This table gives the volume per atom, density and formation energy for 16 crystals of space group R-3m. The values come from calculations with PBE, done in CP2K.

| crystal | volume per atom (Å³) | density (g/cm³) | formation energy (eV/atom) |
|---|---|---|---|
| Sn3PbS4 | 25.812 | 5.561 | −0.44 |
| Al4C3 | 11.549 | 2.957 | −0.12 |
| Hf2SiC | 15.441 | 10.675 | −0.80 |
| Pb2TeSe | 32.585 | 7.911 | −0.48 |
| Nb2Ru3N5 | 10.252 | 9.056 | 0.00 |
| YScN2 | 13.141 | 5.114 | −1.84 |
| InBN2 | 9.235 | 6.907 | 0.93 |
| Cd3Pb | 26.047 | 8.677 | 0.04 |
| TiNb2C | 15.314 | 6.660 | −0.31 |
| CsNaCl2 | 33.096 | 2.845 | −1.89 |
| CoRuSi4 | 13.995 | 5.386 | −0.30 |
| TiAl4Co | 17.157 | 3.464 | −0.02 |
| Al2PCl | 19.787 | 2.526 | −0.34 |
| HfTiGe2 | 18.914 | 8.156 | −0.55 |
| HfVO4 | 9.907 | 8.197 | −2.74 |
| TiIrSi4 | 15.878 | 6.143 | −0.36 |

For these crystals, the volume per atom and the formation energy appear unrelated. The volume per atom ranges from 9.235 Å³ for InBN2 to 33.096 Å³ for CsNaCl2. The volume per atom averages 28.148 Å³ over the 3 crystals that contain lead. Over the rest it averages 15.667 Å³.

As is usual for PBE, the volumes are likely slightly too large and the densities slightly too low.